The table lists the substitution energy and density of states near the Fermi level of 7 titanium-doped crystals, calculated with PBE in Quantum ESPRESSO.

| crystal | crystal structure | defect | substitution energy (eV) | DOS within 0.4 eV of the Fermi level (states/eV per atom) |
|---|---|---|---|---|
| HfNbCN | R3m | Ti-doped, cell of 28 atoms | −0.903 | 0.32 |
| Zr4WC5 | R-3m | Ti-doped, cell of 40 atoms | 0.261 | 0.24 |
| TaNb3C3 | R3m | Ti-doped, +1.5% biaxial strain in the (0001) plane, cell of 28 atoms | −0.105 | 0.45 |
| Cr2WMoN4 | P3m1 | Ti-doped, cell of 32 atoms | −2.471 | 0.58 |
| Zr2HfN3 | Pmmn | Ti-doped, cell of 24 atoms | 0.258 | 0.34 |
| HfTaNbC3 | P-3m1 | Ti-doped, cell of 36 atoms | 0.326 | 0.28 |
| MoN | P6_3/mmc | Ti-doped, cell of 32 atoms | −3.038 | 0.38 |

- The substitution energy is highest for Ti-doped HfTaNbC3, with 0.326 eV, and lowest for Ti-doped MoN, with −3.038 eV.
- Where the substitution energy is higher, the density of states near the Fermi level is usually lower.
- One departure from the trend concerns Ti-doped TaNb3C3 and Ti-doped HfNbCN. The substitution energy is −0.105 eV for Ti-doped TaNb3C3 and −0.903 eV for Ti-doped HfNbCN, while the density of states near the Fermi level is 0.45 states/eV per atom and 0.32 states/eV per atom respectively, so the density of states near the Fermi level of Ti-doped TaNb3C3 is higher.
- The mean substitution energy is −1.538 eV for the 4 crystals that contain nitrogen and 0.161 eV for all other crystals in the table.

The energies listed apply to neutral defects, taking the pure elements as the source and sink of exchanged atoms.